For this report, the band gap, effective electron mass and maximum zone-centre phonon frequency without LO shift of 9 crystals that contain lutetium were calculated with r2SCAN using the unnamed plane-wave code, and the results are collected in the following table.

```
crystal	structure	band gap (eV)	electron mass (mₑ)	max. phonon at Γ, no LO shift (cm⁻¹)
LuYAl2O6	Imm2	5.133	0.80	776.27
LuYIn2O6	Imm2	2.662	0.38	655.21
LuScNb2O8	I-4m2	4.064	1.07	936.52
LuAlGa2O6	R3	4.257	0.33	705.50
Lu5Y2GaN8	P4/mmm	0.508	0.21	590.49
LaLuO3	P-6m2	2.245	0.53	632.74
Lu2Si2O7	C2/m	5.312	0.48	1107.73
LuAlO3	R32	4.855	0.44	711.65
LuYAl2O6	I-42m	4.365	0.67	810.43
```

The maximum zone-centre phonon frequency without LO shift ranges from 590.49 cm⁻¹ for Lu5Y2GaN8, which has the lowest maximum zone-centre phonon frequency without LO shift, up to 1107.73 cm⁻¹ for Lu2Si2O7, which has the highest maximum zone-centre phonon frequency without LO shift. Crystals with a higher maximum zone-centre phonon frequency without LO shift tend to have a larger band gap as well, although this is a general tendency and not a strict rule. One exception can be seen when comparing LuScNb2O8 with LuAlO3. Although LuScNb2O8 has the higher maximum zone-centre phonon frequency without LO shift (936.52 cm⁻¹ against 711.65 cm⁻¹), its band gap of 4.064 eV is smaller than that of LuAlO3, which is 4.855 eV.